The table below gives the density, density of states near the Fermi level and volume per atom of 15 crystals that contain cobalt, as calculated with r2SCAN in VASP 6.6.1. The column of mean atomic mass is derived from the chemical formulae rather than from the calculations.

\begin{tabular}{lrrrrr}
\hline
crystal & structure & density (g/cm³) & DOS within 0.2 eV of the Fermi level (states/eV per atom) & volume per atom (Å³) & mean atomic mass (u) \\
\hline
CdCo4O5 & I-4m2 & 5.67 & 0.236 & 12.53 & 43 \\
CoAsS & P2/m & 6.17 & 0.461 & 14.89 & 55 \\
CoNiPtSi6 & P3m1 & 6.47 & 0.155 & 13.73 & 53 \\
CoNiSiGe & Pmn2\_1 & 7.33 & 0.324 & 12.36 & 55 \\
ZrGa5Co & P4/mmm & 7.46 & 0.344 & 15.85 & 71 \\
CoNi2Pd3Si3 & P3m1 & 7.62 & 0.394 & 14.04 & 64 \\
Al2Co3Ni2Cu3 & Pm & 7.64 & 0.668 & 11.71 & 54 \\
CoCuSn2 & P-3m1 & 8.49 & 0.598 & 17.60 & 90 \\
CoPd2PtSi4 & Pm & 8.58 & 0.265 & 14.00 & 72 \\
LuCoCuP2 & I-4m2 & 8.72 & 0.291 & 13.69 & 72 \\
Fe3Co2Pd & P-3m1 & 8.80 & 0.982 & 12.32 & 65 \\
Co5Pd & P-3m1 & 9.53 & 0.775 & 11.65 & 67 \\
CoPt2W2Si4 & P3m1 & 10.87 & 0.491 & 15.77 & 103 \\
Co6NiIr & P-6m2 & 11.16 & 0.765 & 11.24 & 76 \\
MnCoPt6 & P4/mmm & 18.04 & 0.721 & 14.78 & 161 \\
\hline
\end{tabular}

The density of states near the Fermi level ranges from 0.155 states/eV per atom for CoNiPtSi6 to 0.982 states/eV per atom for Fe3Co2Pd. In general, a higher density is accompanied by a higher density of states near the Fermi level, though the relation is not strict.

The tendency does not hold for CoPd2PtSi4 and CoAsS. With a density of 8.58 g/cm³, CoPd2PtSi4 lies above CoAsS at 6.17 g/cm³, yet the density of states near the Fermi level of CoPd2PtSi4 is lower, with 0.265 states/eV per atom against 0.461 states/eV per atom. CoCuSn2 and CoPd2PtSi4 have nearly the same density (8.49 g/cm³ and 8.58 g/cm³) but clearly different values of density of states near the Fermi level (0.598 states/eV per atom and 0.265 states/eV per atom).